Listed below are 10 films that contain sulfur with their ionisation energy, band gap and electron affinity, all calculated with revTPSS using VASP. Before these calculations, the structures were relaxed with PBE.

\begin{tabular}{lrrrrr}
\hline
crystal & crystal structure & film & ionisation energy (eV) & band gap (eV) & electron affinity (eV) \\
\hline
Cd2SeS(11-20) & P3m1 & 8.6 Å & 6.03 & 1.85 & 4.187 \\
SnS(010) & Pnma & 10.1 Å & 5.14 & 0.95 & 4.187 \\
Cd3TeSeS(010) & Imm2 & 8.9 Å & 5.46 & 1.30 & 4.160 \\
SnPbTeS(11-20) & R3m & 8.8 Å & 4.59 & 1.02 & 3.572 \\
NaS(10-10) & P-62m & 17.7 Å & 3.82 & 0.58 & 3.237 \\
Mg4CdS5(11-20) & R3m & 6.1 Å & 6.07 & 2.89 & 3.174 \\
Mg2SeS(11-20) & P3m1 & 10.4 Å & 6.38 & 3.31 & 3.077 \\
NaBiS2(11-20) & R-3m & 8.1 Å & 4.87 & 2.02 & 2.847 \\
Li4SeS(11-20) & R-3m & 6.2 Å & 5.30 & 3.25 & 2.041 \\
Ba2SO(11-20) & P3m1 & 9.2 Å & 3.88 & 2.41 & 1.469 \\
\hline
\end{tabular}

As a tendency, the band gap and the electron affinity move in opposite directions. The tendency does not hold for Cd2SeS(11-20) and NaS(10-10). Although Cd2SeS(11-20) has a larger band gap, 1.85 eV against 0.58 eV, its electron affinity of 4.187 eV is larger than the 3.237 eV of NaS(10-10). The values of band gap span from 3.31 eV for Mg2SeS(11-20) down to 0.58 eV for NaS(10-10).